This entry records the degree of spin polarisation near the Fermi level, net spin moment per atom and density of states near the Fermi level of 11 crystals of space group Fm-3m. The values came from r2SCAN calculations run in VASP 6.6.1. Geometry: relaxed with LDA prior to the calculations recorded here. Mean atomic mass was not a result of the runs. It was worked out from each formula. Some of these crystals exist only on paper. Calculations of this kind gave no indication whether all of them can be made.

```
crystal	degree of spin polarisation (%)	net moment per atom (μB)	DOS within 0.2 eV of the Fermi level (states/eV per atom)	mean atomic mass (u)
Cs2TlNiF6	99.78	0.10	0.1	64.29
La2TiMnO6	96.00	0.10	0.3	47.66
La2MnRuO6	29.30	0.41	0.3	52.98
Ca2FeCoO6	65.59	0.57	0.4	29.09
Ba2FeCoO6	59.81	0.69	0.4	48.54
Sr2FeCoO6	64.99	0.60	0.4	38.60
FeCoPb2O6	30.96	0.60	0.5	62.52
Mn6GaAgN2	31.70	1.82	0.6	53.52
La2AlFeO6	35.09	0.28	0.7	45.66
Mn6ZnGaN2	23.12	1.68	0.7	49.27
Cr3Te	18.33	0.79	0.9	70.90
```

With one element replaced by the next one down its group, the net spin moment per atom went up each time (Ca2FeCoO6 0.57 μB, Sr2FeCoO6 0.60 μB, Ba2FeCoO6 0.69 μB). In most cases, a crystal with a higher density of states near the Fermi level also showed a larger net spin moment per atom. One case ran the other way: La2AlFeO6, with the higher density of states near the Fermi level (0.7 states/eV per atom against 0.4 states/eV per atom for Ba2FeCoO6), had a net spin moment per atom of 0.28 μB, smaller than the 0.69 μB of Ba2FeCoO6. For the 7 crystals that contain oxygen, the mean net spin moment per atom came to 0.46 μB. For the remaining crystals it came to 1.10 μB.